For 12 crystals of three elements, the Fermi velocity and density of states near the Fermi level below were calculated with PBEsol using PySCF. Structures had been relaxed with r2SCAN before these calculations. Mean atomic mass is derived from composition and is not a calculated result.

| crystal | mean Fermi velocity (×10⁵ m/s) | DOS within 0.2 eV of the Fermi level (states/eV per atom) | mean atomic mass (u) |
|---|---|---|---|
| MnAlFe2 (Heusler) | 1.444 | 1.498 | 48.4 |
| AlGaCo2 (Heusler) | 2.773 | 0.595 | 53.6 |
| LaInN2 (P4/mmm) | 3.081 | 0.348 | 70.4 |
| VO2F (P4/mmm) | 3.164 | 0.296 | 25.5 |
| MnAlRu2 (Heusler) | 3.248 | 0.330 | 71.0 |
| Ca2GeSn (Amm2) | 4.057 | 0.499 | 67.9 |
| AlGaRu2 (Heusler) | 5.041 | 0.827 | 74.7 |
| AlGaNi2 (Heusler) | 7.108 | 0.427 | 53.5 |
| AlCuPd2 (Heusler) | 7.222 | 0.423 | 75.8 |
| InCuPd2 (Heusler) | 7.992 | 0.410 | 97.8 |
| ZnSnSe2 (P4/mmm) | 8.323 | 0.227 | 85.5 |
| CuPd2Sn (Heusler) | 8.909 | 0.396 | 98.8 |

As a rule, the mean atomic mass is higher where the Fermi velocity is higher. AlGaNi2 is an exception: its Fermi velocity is higher than that of LaInN2 (7.108 ×10⁵ m/s against 3.081 ×10⁵ m/s), yet its mean atomic mass is lower (53.5 u against 70.4 u). CuPd2Sn has the highest Fermi velocity in the table (8.909 ×10⁵ m/s), MnAlFe2 the lowest Fermi velocity (1.444 ×10⁵ m/s). Crystals that contain copper (3 in the table) average 8.041 ×10⁵ m/s in Fermi velocity, the remaining ones 4.249 ×10⁵ m/s.